## Crystals that contain scandium, electronic permittivity and heat capacity at 300 K

Table of electronic permittivity and heat capacity at 300 K for 8 crystals that contain scandium. The calculations were done in VASP with PBEsol.

| crystal | structure | electronic relative permittivity | isobaric heat capacity at 300 K (J/(K·mol of atoms)) |
|---|---|---|---|
| ScAlN2 | R-3m | 8.11 | 18.0 |
| YScP2O8 | I-4m2 | 3.61 | 16.7 |
| ScVO4 | Cmcm | 4.51 | 18.4 |
| ScGaN2 | R-3m | 8.99 | 19.8 |
| ScAlN2 | R3m | 6.02 | 17.3 |
| ScInN2 | P3m1 | 6.93 | 19.2 |
| ScInSi2O7 | C2 | 3.55 | 17.0 |
| CuScO2 | P6_3/mmc | 6.05 | 19.7 |

- Heat capacity at 300 K and electronic permittivity tend to go up together here: where the heat capacity at 300 K is higher, the electronic permittivity is mostly higher as well.
- CuScO2 and ScAlN2 (R-3m) don't fit this. The heat capacity at 300 K of CuScO2 is higher (19.7 J/(K·mol of atoms) vs. 18.0 J/(K·mol of atoms)), but its electronic permittivity of 6.05 is lower than the 8.11 of ScAlN2 (R-3m).
- On average, the electronic permittivity is 4.43 for the 4 crystals that contain oxygen and 7.51 for the others.
- Of all crystals in the table, ScGaN2 has the highest electronic permittivity (8.99) and ScInSi2O7 the lowest electronic permittivity (3.55).